# Crystals that contain gallium, volume per atom and density

The numbers in this table are calculated, not measured: volume per atom and density for 16 crystals that contain gallium, from PBE runs in CP2K. Mean atomic mass comes straight from the formula, not from the calculations.

| crystal | structure | volume per atom (Å³) | density (g/cm³) | mean atomic mass (u) |
|---|---|---|---|---|
| Al4GaIn2Sb7 | Imm2 | 32.001 | 4.67 | 89.97 |
| GaSb | wurtzite | 30.281 | 5.25 | 95.74 |
| GaInSbAs | P3m1 | 30.121 | 5.25 | 95.31 |
| AlGaCu2Te4 | I-4 | 28.511 | 5.35 | 91.77 |
| Ga3Sb2As | I-4m2 | 28.137 | 5.19 | 87.94 |
| GaTlAsP | R3m | 26.389 | 5.98 | 95.00 |
| YGaP2 | P3m1 | 26.331 | 3.48 | 55.14 |
| Ga4Sb2AsP | Pm | 26.178 | 4.98 | 78.54 |
| Ga3SbAs2 | I-4m2 | 26.077 | 5.10 | 80.13 |
| GaCd2CuS4 | I-42m | 22.735 | 4.44 | 60.79 |
| AlGa2BAs4 | P3m1 | 21.408 | 4.62 | 59.62 |
| Al2GaP3 | P3m1 | 20.871 | 2.87 | 36.10 |
| BaGaCuF6 | P312 | 16.649 | 4.26 | 42.73 |
| ScGaIn2O6 | R3 | 12.215 | 5.99 | 44.03 |
| LaYGa2O6 | I-42m | 11.796 | 6.52 | 46.33 |
| Ga3B3AsN5 | Cm | 11.622 | 4.60 | 32.21 |

The volume per atom runs from 11.622 Å³ for Ga3B3AsN5 up to 32.001 Å³ for Al4GaIn2Sb7. There is a general tendency for a larger volume per atom to come with a higher mean atomic mass. Not every pair follows it. For Al2GaP3 the volume per atom is 20.871 Å³ and for LaYGa2O6 it is 11.796 Å³, but the mean atomic mass of Al2GaP3 (36.10 u) is lower than that of LaYGa2O6 (46.33 u). Al4GaIn2Sb7 and GaInSbAs are another exception: Al4GaIn2Sb7 has the larger volume per atom (32.001 Å³ against 30.121 Å³), yet its mean atomic mass is lower than that of GaInSbAs (89.97 u against 95.31 u).